Calculated outward shift of the neighbours and maximum shift of a host atom of gallium vacancies in crystals that contain selenium

For a first look at gallium vacancies in crystals that contain selenium, the table shows the outward shift of the neighbours and maximum shift of a host atom of 9 of them, as calculated with PBE+D3(BJ) in GPAW.

| crystal | crystal structure | defect | mean outward shift of neighbours (Å) | max. shift of a host atom (Å) |
|---|---|---|---|---|
| Ga4SeS3 | P3m1 | Ga vacancy (site 1 of 4), cell of 31 atoms | -0.63 | 1.82 |
| Ga7InSe8 | P3m1 | Ga vacancy (site 4 of 7), cell of 47 atoms | -0.62 | 1.20 |
| Ga8TeSe7 | P3m1 | Ga vacancy (site 2 of 8), cell of 47 atoms | -0.59 | 1.17 |
| Ga3In5Se5S3 | Cm | Ga vacancy (site 1 of 3), cell of 31 atoms | -0.58 | 1.22 |
| GaInSe2 | R3m | Ga vacancy, cell of 27 atoms | -0.56 | 1.22 |
| Ga4Te3Se | P3m1 | Ga vacancy (site 2 of 4), cell of 31 atoms | -0.54 | 1.21 |
| Ga8Te3Se3S2 | P3m1 | Ga vacancy (site 2 of 8), cell of 47 atoms | -0.54 | 0.90 |
| Ga4TeSe3 | P3m1 | Ga vacancy (site 3 of 4), cell of 31 atoms | -0.43 | 0.83 |
| Ga4TeSeS2 | P3m1 | Ga vacancy (site 2 of 4), cell of 31 atoms | 0.01 | 0.40 |

There is a tendency here: a larger maximum shift of a host atom usually goes along with a smaller outward shift of the neighbours. Here is one case that does not fit: the maximum shift of a host atom is 1.22 Å for the Ga vacancy in GaInSe2 and 1.20 Å for the Ga vacancy in Ga7InSe8, while the outward shift of the neighbours is -0.56 Å for the Ga vacancy in GaInSe2 and -0.62 Å for the Ga vacancy in Ga7InSe8, so the Ga vacancy in GaInSe2 has the larger outward shift of the neighbours of the two.

Of all the crystals in the table, the Ga vacancy in Ga4TeSeS2 has the largest outward shift of the neighbours, 0.01 Å, and the Ga vacancy in Ga4SeS3 has the smallest, -0.63 Å. If you take only the 5 crystals that contain tellurium, their outward shift of the neighbours averages -0.42 Å, compared with -0.60 Å for the rest.